Computed Fermi velocity and density of states near the Fermi level of crystals of space group R-3m

We consider 13 crystals of space group R-3m. Their Fermi velocity and density of states near the Fermi level were computed in VASP 6.6.1 at the LAK level and are listed below. A prior relaxation with PBEsol provided the crystal structures.

```
crystal	mean Fermi velocity (×10⁵ m/s)	DOS within 0.2 eV of the Fermi level (states/eV per atom)
NbWC2	7.42	0.39
TaCrN2	5.02	0.47
GaSb	13.99	0.47
AuPt	7.52	0.48
FeCu	4.97	0.57
MnFe2Co	4.31	0.58
TaCu	5.85	0.66
FePd	4.39	0.73
FeAgO2	1.93	0.78
NbMo	6.52	0.79
FeCoNi2	3.69	0.85
NiPd	3.49	1.02
NaCdO2	1.15	1.35
```

- The density of states near the Fermi level reaches its maximum for NaCdO2 and its minimum for NbWC2. The two values are 1.35 states/eV per atom and 0.39 states/eV per atom.
- On the whole, the Fermi velocity is lower where the density of states near the Fermi level is higher. This is a tendency, not a law.
- Not every pair follows this. NbMo has a density of states near the Fermi level of 0.79 states/eV per atom, and MnFe2Co one of 0.58 states/eV per atom. The Fermi velocity of NbMo is higher, however, at 6.52 ×10⁵ m/s compared with 4.31 ×10⁵ m/s.